Maximum gap near the Fermi level, maximum shift of a host atom and outward shift of the neighbours of bismuth vacancies

The table below lists the maximum gap near the Fermi level, maximum shift of a host atom and outward shift of the neighbours of 6 bismuth vacancies, all calculated with rVV10 in the unnamed code.

```
crystal      crystal structure                                      defect  max. gap near the Fermi level (eV)  max. shift of a host atom (Å)  mean outward shift of neighbours (Å)
BiBrO                   P4/nmm                Bi vacancy, cell of 23 atoms                               2.237                            0.2                                   0.2
SnBiSbTe4                 R-3m                Bi vacancy, cell of 41 atoms                               0.333                            0.3                                  -0.1
GeBi2Te4                   R3m  Bi vacancy (site 1 of 2), cell of 27 atoms                               0.241                            0.3                                  -0.1
GeBi2Sb2Te7               P3m1  Bi vacancy (site 1 of 2), cell of 47 atoms                               0.344                            0.4                                  -0.1
Bi2SeO5                   Aem2  Bi vacancy (site 2 of 3), cell of 31 atoms                               1.862                            0.8                                   0.0
BiCl                      C2/m  Bi vacancy (5-fold site), cell of 23 atoms                               0.427                            0.9                                   0.0
```

As a rule of thumb for this table, the maximum gap near the Fermi level is larger in crystals whose outward shift of the neighbours is larger. The 3 crystals that contain tellurium have a mean maximum gap near the Fermi level of 0.306 eV, the others one of 1.509 eV.